### Crystals of three elements: net spin moment per atom and formation energy

We calculated the net spin moment per atom and formation energy for 6 crystals of three elements, using PBE in VASP 6.6.1, and collected the results in the table that follows. We didn't calculate the mean atomic mass. You can read it off the chemical formula.

| crystal | structure | mean atomic mass (u) | net moment per atom (μB) | formation energy (eV/atom) |
|---|---|---|---|---|
| VCuAu2 | Fmmm | 127 | 0.00 | 0.056 |
| Zr5CrSb9 | P4/n | 107 | 0.00 | -0.474 |
| Zr5CoSb3 | P6_3/mcm | 98 | 0.00 | -0.679 |
| Y2Co12As7 | P-6 | 67 | 0.28 | -0.464 |
| Nb7Fe6C8 | P6/m | 52 | 0.26 | 0.095 |
| LiNiO2 | Imma | 24 | 0.07 | -1.254 |

If you sort by net spin moment per atom, the mean atomic masses tend to drop as you go, so a larger net spin moment per atom mostly goes with a lower mean atomic mass. Compare Y2Co12As7 with LiNiO2. The net spin moment per atom is larger for Y2Co12As7 (0.28 μB against 0.07 μB), but the mean atomic mass of Y2Co12As7 is higher (67 u against 24 u).